# Point defects in crystals that contain germanium: distance to the site's neighbours and maximum gap near the Fermi level

The distance to the site's neighbours and maximum gap near the Fermi level of 13 point defects in crystals that contain germanium follow. They were calculated with GPAW, using PBEsol.

\begin{tabular}{lrrrr}
\hline
crystal & crystal structure & defect & mean distance to neighbours (Å) & max. gap near the Fermi level (eV) \\
\hline
Ge2SnTe2Se & P3m1 & I-doped, cell of 24 atoms & 3.043 & 0.2 \\
Ge2TeSe & Cm & 11.1\% Bi, −1\% biaxial strain in the (010) plane & 2.937 & 0.2 \\
Si7Ge5 & R3 & Sn-doped, cell of 24 atoms & 2.557 & 0.2 \\
GeTe & R3m & Br-doped, cell of 32 atoms & 3.028 & 0.2 \\
GeSnTeSe & R3m & Au-doped, cell of 28 atoms & 2.564 & 0.3 \\
SiGe2 & C2/m & 12.5\% Al & 2.450 & 0.3 \\
GeO2 & rutile & 12.5\% F & 2.104 & 0.5 \\
CdGeP2 & I-42d & 12.5\% In & 2.554 & 0.6 \\
GeSnS4 & – & 16.7\% Al, sheet & 2.450 & 0.9 \\
GeB12C2 & Cm & Zn-doped, cell of 30 atoms & 2.164 & 1.1 \\
GeS2 & – & 8.33\% In, sheet & 2.467 & 1.4 \\
GeTe2O6 & P2\_1/c & 8.33\% F & 2.226 & 1.8 \\
Si2GeSnO8 & Immm & 25\% Al & 1.905 & 2.5 \\
\hline
\end{tabular}

There is a negative tendency. Where the maximum gap near the Fermi level is larger, the distance to the site's neighbours is mostly smaller. Compare GeS2 with 8.33% In and GeO2 with 12.5% F. The maximum gap near the Fermi level of GeS2 with 8.33% In is larger: 1.4 eV against 0.5 eV. But its distance to the site's neighbours is larger: 2.467 Å against 2.104 Å. CdGeP2 with 12.5% In is also an exception. Its maximum gap near the Fermi level is larger than that of SiGe2 with 12.5% Al, 0.6 eV against 0.3 eV. Yet its distance to the site's neighbours is larger: 2.554 Å against 2.450 Å. Split the table. The 3 crystals that contain oxygen average 1.6 eV in maximum gap near the Fermi level. The others average 0.5 eV.